# Computed elastic constant C44, elastic constant C13 and Young's modulus for crystals of space group P-6m2

For this table we took 15 crystals of space group P-6m2 and ran SevenNet-l3i5 calculations in SevenNet 0.13.0 to get their elastic constant C44, elastic constant C13 and Young's modulus. The mean atomic mass column came from the formulas, not from the calculations.

```
crystal    C44 (GPa)  C13 (GPa)  Young's modulus (GPa)  mean atomic mass (u)
HfVN2         102.16      185.7                  313.0                 64.36
PdPt5          47.49      155.5                  161.0                180.30
MgNi4Si        19.73      101.0                  101.1                 47.86
Sr2Cd5Ni5      25.19       54.5                   58.3                 85.90
TaV2C3         77.46       50.0                  160.1                 53.14
VTl2CS         21.50       12.8                   73.5                100.75
TaW2N3        114.74      263.8                  320.9                 98.44
YSc2AlO6       67.00      101.0                  134.0                 30.18
La3ScGe3       37.45       44.3                   58.4                 97.08
ZnCr4SiC2      44.04      161.2                  141.1                 40.68
TaMnFe4        67.28       84.6                  193.2                 76.54
FeNiPt2        63.88      217.1                  174.8                126.17
Al2Co3Ru3      37.17      147.5                   97.0                 66.75
Zr3Ta2C5        5.99      136.5                  131.3                 69.56
Fe5Pd          49.37      110.2                  138.2                 64.27
```

TaW2N3 stood out with the highest elastic constant C13 of the set, 263.8 GPa, and VTl2CS with the lowest elastic constant C13, 12.8 GPa. We saw Young's modulus follow elastic constant C13 in the main, so that a higher elastic constant C13 usually went with a higher Young's modulus.

Al2Co3Ru3 and TaV2C3 were among the cases that broke the trend. With 147.5 GPa, Al2Co3Ru3 had an elastic constant C13 that was higher than the 50.0 GPa of TaV2C3, and still its Young's modulus of 97.0 GPa was lower than the 160.1 GPa of TaV2C3. We saw the same thing again with ZnCr4SiC2 and TaMnFe4. Of the two, ZnCr4SiC2 had the higher elastic constant C13 (161.2 GPa versus 84.6 GPa), and still it had the lower Young's modulus, 141.1 GPa versus 193.2 GPa.